**A table of elastic constant C44, electronic permittivity, band gap and Grüneisen parameter for crystals with the wurtzite structure**

For 10 crystals with the wurtzite structure, we calculated the elastic constant C44, electronic permittivity, band gap and Grüneisen parameter using PBEsol as implemented in VASP 6.6.1, and the results are collected here.

| crystal | C44 (GPa) | electronic relative permittivity | band gap (eV) | Grüneisen parameter at 300 K |
|---|---|---|---|---|
| BAs | 107 | 9.72 | 1.01 | 0.79 |
| AlP | 36 | 8.41 | 1.82 | 0.41 |
| BeTe | 33 | 7.49 | 2.10 | 0.86 |
| SiC | 150 | 7.16 | 2.12 | 0.69 |
| ZnS | 28 | 5.99 | 2.15 | 0.79 |
| BeS | 54 | 5.41 | 3.45 | 0.79 |
| AlN | 112 | 4.56 | 4.11 | 0.74 |
| MgS | 18 | 4.11 | 3.31 | 0.42 |
| LiI | 4 | 3.29 | 4.32 | 0.76 |
| BeO | 137 | 3.12 | 7.47 | 0.91 |

Among these crystals, BeO has the largest Grüneisen parameter (0.91) and AlP the smallest (0.41). Across these crystals, the band gap gives little guide to the Grüneisen parameter.